### Crystals of space group C2/m, calculated Poisson's ratio, minimum optical phonon frequency and volume per atom

Listed: Poisson's ratio, minimum optical phonon frequency and volume per atom of 8 crystals of space group C2/m. All values were calculated with PET-MAD-S 1.6+D3(BJ) in UPET 0.3.1.

```
crystal	Poisson's ratio	min. optical phonon at Γ (cm⁻¹)	volume per atom (Å³)
Zr2Hf3S10	0.2364	48.1	22.49
Bi2Sb2Te3Se3	0.2683	42.9	30.81
LiBiCl4	0.2534	64.8	25.49
HfPtSe4	0.2797	31.9	23.51
W2TeSe3	0.2730	16.6	21.93
Sc4GaN5	0.2110	118.1	10.81
PtSnSe2S2	0.2509	87.8	22.94
Al4RuOs	0.1972	129.7	13.61
```

The Poisson's ratio and the minimum optical phonon frequency tend to move in opposite directions. LiBiCl4 and Zr2Hf3S10 run against this. LiBiCl4 has the higher Poisson's ratio (0.2534 against 0.2364), but its minimum optical phonon frequency, 64.8 cm⁻¹, is higher than the 48.1 cm⁻¹ of Zr2Hf3S10. A mean Poisson's ratio of 0.2680 is found for the 4 crystals that contain selenium, against 0.2245 for the rest.